Density, mean nearest-neighbour distance, Fermi velocity and density of states near the Fermi level across a set of crystals of the CsCl type

Below, 12 crystals of the CsCl type are compared by their density, mean nearest-neighbour distance, Fermi velocity and density of states near the Fermi level, each calculated with rSCAN as implemented in VASP.

| crystal | density (g/cm³) | mean nearest-neighbour distance (Å) | mean Fermi velocity (×10⁵ m/s) | DOS within 0.2 eV of the Fermi level (states/eV per atom) |
|---|---|---|---|---|
| YMg | 3.405 | 3.298 | 3.4 | 1.185 |
| LaMg | 4.327 | 3.439 | 3.5 | 1.024 |
| GeSe | 6.087 | 2.995 | 7.4 | 0.559 |
| YIn | 6.402 | 3.250 | 4.8 | 0.478 |
| YCd | 6.419 | 3.234 | 4.1 | 0.880 |
| TiNi | 6.636 | 2.587 | 3.5 | 1.284 |
| SnSe | 6.699 | 3.169 | 6.7 | 0.482 |
| VCu | 7.529 | 2.541 | 2.2 | 0.790 |
| AlPd | 7.791 | 2.643 | 11.0 | 0.300 |
| TaNb | 12.543 | 2.866 | 5.5 | 1.427 |
| TaRu | 14.897 | 2.733 | 3.4 | 1.457 |
| HfPt | 17.137 | 2.865 | 6.5 | 0.735 |

At one end of the range sits LaMg, with a mean nearest-neighbour distance of 3.439 Å. At the other end is VCu, with 2.541 Å. There is a general trend for the mean nearest-neighbour distance to be smaller where the density is higher. Still, there are departures from the trend, such as TaNb and TiNi. Here TaNb has the higher density, at 12.543 g/cm³ against 6.636 g/cm³, while its mean nearest-neighbour distance is larger, at 2.866 Å against 2.587 Å. TiNi and SnSe have nearly the same density (6.636 g/cm³ and 6.699 g/cm³), yet their mean nearest-neighbour distance values differ clearly, at 2.587 Å and 3.169 Å.